r2SCAN calculations performed in VASP 6.6.1 provide the electron affinity, band gap and ionisation energy of the 9 films that contain chlorine collected here. All values refer to crystal structures that had been relaxed with PBEsol in an earlier step.

| crystal | crystal structure | film | electron affinity (eV) | band gap (eV) | ionisation energy (eV) |
|---|---|---|---|---|---|
| Cs2SnBrCl5(100) | I4mm | 7.4 Å | 4.3 | 3.081 | 7.4 |
| GdCl3(0001) | P6_3/m | 6.1 Å | 4.5 | 2.797 | 7.3 |
| BaCl2(10-10) | – | 14 Å, Cl at the surface | 1.9 | 5.241 | 7.2 |
| NaLiCl2(110) | P4/mmm | 8.1 Å | 0.9 | 6.182 | 7.1 |
| KNaCl2(110) | – | 9 Å, Na at the surface | 1.7 | 4.921 | 6.6 |
| Rb2CdCl4(100) | I4/mmm | 13.0 Å | 2.7 | 3.824 | 6.5 |
| Li4BrCl3(010) | C2/m | 5.5 Å | 1.3 | 5.099 | 6.4 |
| Na3Ag2Cl5(001) | – | 14 Å, Ag at the surface | 3.7 | 2.268 | 6.0 |
| Ba2Ca3Cl10(001) | – | 10 Å, Ba at the surface | 0.7 | 4.920 | 5.6 |

A larger band gap is, for most entries, accompanied by a smaller electron affinity. Compared with Ba2Ca3Cl10(001), BaCl2(10-10) combines a larger band gap (5.241 eV versus 4.920 eV) with a larger electron affinity (1.9 eV versus 0.7 eV), contrary to the tendency stated above. No crystal in the table exceeds the band gap of NaLiCl2(110) (6.182 eV), and none falls below that of Na3Ag2Cl5(001) (2.268 eV).